Crystals of space group Pna2_1 that contain nitrogen: computed lattice parameter b and volume per atom

The lattice parameter b and volume per atom given below were computed for 7 crystals of space group Pna2_1 that contain nitrogen at the PET-MAD-S 1.6+D3(BJ) level, with UPET used for all runs.

| crystal | b (Å) | volume per atom (Å³) |
|---|---|---|
| InAlN2 | 6.6267 | 12.6 |
| ScInN2 | 7.1053 | 14.8 |
| ZnGeN2 | 6.3983 | 11.2 |
| ZnSnN2 | 6.7137 | 13.3 |
| MgSiN2 | 6.4316 | 10.5 |
| ScAlN2 | 6.7376 | 12.0 |
| ZnSiN2 | 6.2371 | 10.2 |

Of all entries, ScInN2 has the largest lattice parameter b, at 7.1053 Å, while ZnSiN2 has the smallest lattice parameter b, at 6.2371 Å. Where a crystal has a larger volume per atom than another, its lattice parameter b is in most cases larger as well. A counterexample is given by InAlN2 and ScAlN2. Although InAlN2 has the larger volume per atom (12.6 Å³ against 12.0 Å³), a smaller lattice parameter b is obtained for it (6.6267 Å against 6.7376 Å). When only the 3 crystals that contain zinc are considered, the mean lattice parameter b is 6.4497 Å. The rest average 6.7253 Å. A steady increase in lattice parameter b is seen when one element is replaced by the next one down its group: ZnSiN2 6.2371 Å, ZnGeN2 6.3983 Å, ZnSnN2 6.7137 Å.